Calculated change in volume per atom, substitution energy and distance to the site's neighbours of copper-doped crystals

For 11 copper-doped crystals, the change in volume per atom, substitution energy and distance to the site's neighbours given below were calculated with PBEsol using the unnamed plane-wave code.

```
crystal    crystal structure                                                               defect  change in volume (%)  substitution energy (eV)  mean distance to neighbours (Å)
Ag                  P6_3/mmc                                           Cu-doped, cell of 36 atoms                  −0.8                       0.4                           2.8242
LaGa2PtIr               Cmme                                           Cu-doped, cell of 30 atoms                  −0.7                       1.5                           2.4470
PtSi                    Pnma                                           Cu-doped, cell of 32 atoms                  −0.6                       1.5                           2.6173
Ba3Al3Ga2           P6_3/mmc                                           Cu-doped, cell of 32 atoms                  −0.4                       1.0                           2.4862
SnSe               rock salt                                           Cu-doped, cell of 32 atoms                  −0.4                       1.2                           2.7937
NbRu3                 P4/mmm  Cu-doped, −1.6% biaxial strain in the (001) plane, cell of 32 atoms                  −0.3                       0.1                           2.7045
Na2Nb4O11               C2/m                                           Cu-doped, cell of 34 atoms                   0.2                       3.2                           2.3112
CoNi4Ru3                P2/m                                           Cu-doped, cell of 32 atoms                   0.3                       0.4                           2.5675
SiC              zinc blende                                           Cu-doped, cell of 54 atoms                   0.4                       5.0                           1.9931
Ge3N4                 P6_3/m                                           Cu-doped, cell of 42 atoms                   0.6                       4.9                           1.8800
NiPdSiGe              Pmc2_1                                           Cu-doped, cell of 32 atoms                   0.7                       1.1                           2.4496
```

Crystals with a higher substitution energy generally have a smaller distance to the site's neighbours. Cu-doped SnSe has a higher substitution energy than Cu-doped CoNi4Ru3 (1.2 eV against 0.4 eV), yet its distance to the site's neighbours is larger, at 2.7937 Å against 2.5675 Å. Another counterexample is Cu-doped PtSi, whose substitution energy is higher than that of Cu-doped NiPdSiGe (1.5 eV against 1.1 eV), while its distance to the site's neighbours, at 2.6173 Å, is larger than the 2.4496 Å of Cu-doped NiPdSiGe. Defect energies are stated for neutral defects, with atoms exchanged against the pure elements.